Elastic constant C44, Young's modulus and band gap across crystals that contain zinc

Below are 9 crystals that contain zinc. The elastic constant C44, Young's modulus and band gap shown for them are r2SCAN results from GPAW 26.7.0.

| crystal | structure | C44 (GPa) | Young's modulus (GPa) | band gap (eV) |
|---|---|---|---|---|
| TiZn | CsCl type | 107.8 | 144 | 0.00 |
| Li2Zn | P6/mmm | 9.8 | 47 | 0.00 |
| NbZn3 | Cu3Au type | 97.4 | 200 | 0.00 |
| Zn2Ge | antifluorite | 28.5 | 59 | 0.00 |
| ZnCdHgSe3 | P3m1 | 15.1 | 47 | 0.43 |
| HgZnTe2 | P6_3mc | 16.1 | 48 | 0.48 |
| ZnCdSe2 | P3m1 | 17.2 | 54 | 1.22 |
| ZnBeGeSnP4 | I-4 | 68.5 | 134 | 1.23 |
| ZnAlPSe | R3m | 35.9 | 105 | 2.49 |

Sorting by Young's modulus does not sort the band gap. The two look unrelated in this set of crystals. Now split the table. 3 crystals contain selenium. Their mean band gap is 1.38 eV. The others average 0.28 eV.